## Table of formation energy, longitudinal speed of sound and maximum zone-centre phonon frequency without LO shift for crystals that contain tellurium

This table gives calculated values of the formation energy, longitudinal speed of sound and maximum zone-centre phonon frequency without LO shift for 9 crystals that contain tellurium, obtained with PBE in VASP.

```
crystal             formation energy (eV/atom)  longitudinal speed of sound (km/s)  max. phonon at Γ, no LO shift (cm⁻¹)
HgTe (wurtzite)                         −0.156                                 2.6                                124.33
Pb5Te4S (I4/mmm)                        −0.407                                 3.0                                175.16
CdHgTeS (P-4m2)                         −0.311                                 3.1                                231.92
Pb2TeSe (P4/mmm)                        −0.461                                 3.1                                 76.77
CdTe (zinc blende)                      −0.458                                 3.1                                131.27
Cd5TeSe4 (I-4m2)                        −0.582                                 3.4                                182.36
ZnTe (P6_422)                           −0.313                                 3.7                                183.99
Na2TeO4 (Fddd)                          −1.369                                 3.9                                776.63
HfTeO4 (Cmmm)                           −2.155                                 6.0                                681.52
```

In most of the table, where the maximum zone-centre phonon frequency without LO shift is higher, the longitudinal speed of sound is higher as well. The tendency does not hold for Pb5Te4S and Pb2TeSe. The maximum zone-centre phonon frequency without LO shift of Pb5Te4S, 175.16 cm⁻¹, is higher than that of Pb2TeSe, 76.77 cm⁻¹, but its longitudinal speed of sound, 3.0 km/s, is lower than the 3.1 km/s of Pb2TeSe. HfTeO4 has the highest longitudinal speed of sound in the table (6.0 km/s). The lowest longitudinal speed of sound is found for HgTe (2.6 km/s).